The table below contains 14 crystals that contain zinc, together with their band gaps as calculated in the unnamed plane-wave code with r2SCAN+rVV10. The mean atomic masses are obtained from the formulas, not from the calculations.

| crystal | band gap (eV) | mean atomic mass (u) |
|---|---|---|
| ZnTe (zinc blende) | 1.84 | 96.49 |
| Cu2ZnSnS4 (I-42m) | 0.34 | 54.93 |
| ZnWO4 (P2/c) | 3.27 | 52.20 |
| ZnS (P3m1) | 2.73 | 48.72 |
| ZnS (zinc blende) | 2.70 | 48.72 |
| ZnO (P4_2/mnm) | 1.16 | 40.69 |
| ZnO (wurtzite) | 1.19 | 40.69 |
| Ca2ZnN2 (I4/mmm) | 0.95 | 34.71 |
| ZnF2 (CdCl2 type) | 4.61 | 34.46 |
| ZnF2 (rutile) | 4.22 | 34.46 |
| KZnF3 (cubic perovskite) | 4.62 | 32.29 |
| ZnSiN2 (Pna2_1) | 3.89 | 30.37 |
| CaZnF4 (I4_1/a) | 6.03 | 30.24 |
| Mg2ZnO3 (Immm) | 3.65 | 27.00 |

Crystals with a larger band gap tend to have a lower mean atomic mass. An exception is found in ZnWO4 and Ca2ZnN2: although the band gap of ZnWO4 is larger (3.27 eV against 0.95 eV), its mean atomic mass is higher than that of Ca2ZnN2 (52.20 u against 34.71 u).